Results for single layers that contain fluorine: electron affinity and energy above the bulk

For each of 8 single layers that contain fluorine, the table lists the electron affinity and energy above the bulk. These are computed values, obtained with PBE+D3(BJ) as implemented in GPAW 26.7.0.

```
crystal      electron affinity (eV)  energy above the bulk (J/m²)
CuAgF4                         7.28                          0.53
SrSbSe2F                       4.76                          0.63
CaBiS2F                        4.16                          0.66
BiAsN2F2                       3.70                          0.31
AlOF                           2.19                          0.29
SrIF                           2.13                          0.28
K2Pb3C3O9F2                    1.87                          0.52
BaSnF4                         1.42                          0.26
```

As a rule, the electron affinity is larger where the energy above the bulk is higher, though the rule is not strict. Compare CaBiS2F with CuAgF4. The energy above the bulk of CaBiS2F is higher (0.66 J/m² against 0.53 J/m²), while its electron affinity is smaller (4.16 eV against 7.28 eV), contrary to the tendency. Of the crystals in the table, CaBiS2F has the highest energy above the bulk (0.66 J/m²) and BaSnF4 the lowest (0.26 J/m²).